For 16 crystals that contain carbon, the minimum optical phonon frequency, maximum zone-centre phonon frequency without LO shift, volume per atom and formation energy were computed with PET-OMAD-S in UPET, and the results appear in the table.

| crystal | structure | min. optical phonon at Γ (cm⁻¹) | max. phonon at Γ, no LO shift (cm⁻¹) | volume per atom (Å³) | formation energy (eV/atom) |
|---|---|---|---|---|---|
| HfV3C4 | Pm-3m | 155.7 | 790.84 | 9.70 | -0.519 |
| Ta2GeC | Immm | 125.5 | 803.16 | 14.63 | -0.166 |
| Si5C | P3m1 | 94.1 | 727.27 | 16.51 | 0.237 |
| GePbC | P3m1 | 31.1 | 683.87 | 19.19 | 0.878 |
| SnC | wurtzite | 90.1 | 631.54 | 15.94 | 0.752 |
| Si4Ge5Sn2C | Cm | 38.0 | 696.67 | 21.11 | 0.158 |
| Zr3CN | R3c | 135.9 | 574.91 | 14.54 | -1.204 |
| ZrHf3CN3 | Amm2 | 119.0 | 640.11 | 11.69 | -1.766 |
| TiVCN | P4/mmm | 228.8 | 644.19 | 9.10 | -1.127 |
| HfRuWC | P-6m2 | 38.2 | 649.37 | 13.56 | -0.283 |
| Zr2TaC2N | P3m1 | 111.9 | 623.05 | 11.82 | -1.179 |
| KTeCN | Pbcm | 42.3 | 2046.77 | 25.18 | -0.124 |
| ZrTa2C3 | P-3m1 | 110.1 | 676.59 | 11.44 | -0.829 |
| W2SiC | P4/mmm | -127.6 | 494.45 | 12.91 | 0.816 |
| Si2SnPbC2 | Imm2 | -34.9 | 872.16 | 17.06 | 0.307 |
| La3C2I | P-3m1 | -85.5 | 399.71 | 24.32 | -0.409 |

At one end of the range was TiVCN, with a minimum optical phonon frequency of 228.8 cm⁻¹. At the other was W2SiC, with -127.6 cm⁻¹. The minimum optical phonon frequency and the formation energy tended to move in opposite directions in this table. A counterexample came from SnC and La3C2I: with 90.1 cm⁻¹ the minimum optical phonon frequency of SnC was higher than the -85.5 cm⁻¹ of La3C2I, but its formation energy of 0.752 eV/atom was higher than -0.409 eV/atom. For the 4 crystals that contain silicon, the average minimum optical phonon frequency was -7.6 cm⁻¹. The remaining crystals averaged 91.9 cm⁻¹. Where the table listed a negative phonon frequency, it was recording an imaginary one. Any imaginary frequency meant that the structure, as arranged here, was not stable.